Listed below are the ionisation energy and electron affinity of 13 films with (100) faces. All values were calculated with PBEsol in SIESTA. Structural relaxation was carried out beforehand with r2SCAN.

| crystal | crystal structure | film | ionisation energy (eV) | electron affinity (eV) |
|---|---|---|---|---|
| ZrO2(100) | Pca2_1 | 5.3 Å | 7.201 | 3.529 |
| Sc2O3(100) | C2/m | 22.5 Å | 6.447 | 2.764 |
| Ca3H2I4(100) | I4/mmm | 4.5 Å | 5.982 | 3.472 |
| AlGa2N3(100) | Cmc2_1 | 4.7 Å | 5.444 | 3.950 |
| Cu2GeS3(100) | Imm2 | 5.6 Å | 5.204 | 5.048 |
| NaNiO2(100) | C2/m | 10.0 Å | 5.105 | 5.025 |
| CdBiS2Br(100) | C2/m | 19.9 Å | 4.926 | 4.137 |
| Al2Ga3Sb5(100) | Imm2 | 6.5 Å | 4.671 | 4.590 |
| ZrSiSe(100) | P4/nmm | 7.2 Å | 4.648 | 4.530 |
| Si2Ge3Sn(100) | Pmn2_1 | 6.1 Å, H-capped | 4.615 | 3.116 |
| Ti2PdPtSi2(100) | Pmn2_1 | 3.8 Å | 4.426 | 4.382 |
| Sc3Al2N5(100) | C2/m | 13.2 Å | 3.820 | 2.955 |
| CaPdBN(100) | P4/nmm | 9.3 Å | 2.985 | 2.864 |

Of all entries, ZrO2(100) has the highest ionisation energy and CaPdBN(100) the lowest ionisation energy, with 7.201 eV and 2.985 eV. The electron affinity and the ionisation energy show no clear relation in this table. The mean ionisation energy is 6.251 eV for the 3 crystals that contain oxygen and 4.672 eV for the others.